Calculated values of elastic constant C44, effective electron mass and elastic constant C13 for 21 crystals of four elements are given below. All runs used PBEsol in the unnamed plane-wave code.

\begin{tabular}{lrrrr}
\hline
crystal & structure & C44 (GPa) & electron mass (mₑ) & C13 (GPa) \\
\hline
LiTaCu2Te4 & P-42m & 4.07 & 0.860 & 6.1 \\
Cs4GeSnCl12 & R-3m & 5.50 & 0.606 & 6.2 \\
Cs6Br3ClO & R-3c & 7.61 & 0.365 & 7.5 \\
Zn6Te3SeS2 & P31m & 21.65 & 0.110 & 33.9 \\
KMg2InS4 & I-42m & 16.56 & 0.251 & 34.4 \\
GaAuSiSe4 & I-4 & 26.71 & 0.135 & 35.1 \\
Al4SbAs2P & P3m1 & 28.69 & 0.180 & 35.2 \\
LiAlCd2Se4 & I-42m & 24.11 & 0.155 & 38.6 \\
AlGa2AsP2 & P3m1 & 41.51 & 0.364 & 39.7 \\
LiMg2InS4 & I-42m & 26.39 & 0.296 & 42.2 \\
Zn4CdSe2S3 & R3m & 22.69 & 0.124 & 43.5 \\
CaBiAsO6 & P312 & 41.41 & 0.417 & 51.5 \\
Zn2AlAgSe4 & I-42m & 32.02 & 0.102 & 54.2 \\
Mg2Zn3SeS4 & I-4m2 & 29.33 & 0.188 & 56.1 \\
Zn2SiSnP4 & I-4 & 60.51 & 0.388 & 61.5 \\
Li2LuInO4 & I-4m2 & 70.49 & 0.368 & 73.3 \\
K2La2Si3O10 & I4/mmm & 51.71 & 0.469 & 74.9 \\
AlAg2BS4 & I-4 & 23.07 & 0.227 & 75.5 \\
Ba3ZrPb2O9 & P-3m1 & 82.30 & 0.217 & 89.1 \\
Na2La2Si3O10 & I4/mmm & 75.53 & 0.434 & 93.4 \\
LuSc2AlO6 & P-6m2 & 81.92 & 0.590 & 110.7 \\
\hline
\end{tabular}

LiTaCu2Te4 came out with the largest effective electron mass (0.860 mₑ), while Zn2AlAgSe4 had the smallest effective electron mass (0.102 mₑ). No clear tendency linked the elastic constant C44 to the effective electron mass among these crystals. The elastic constant C44 of Cs6Br3ClO (7.61 GPa) differed clearly from that of Li2LuInO4 (70.49 GPa), even though their effective electron mass was nearly equal (0.365 mₑ and 0.368 mₑ). The mean effective electron mass was 0.136 mₑ among the 6 crystals that contain selenium and 0.402 mₑ among the rest.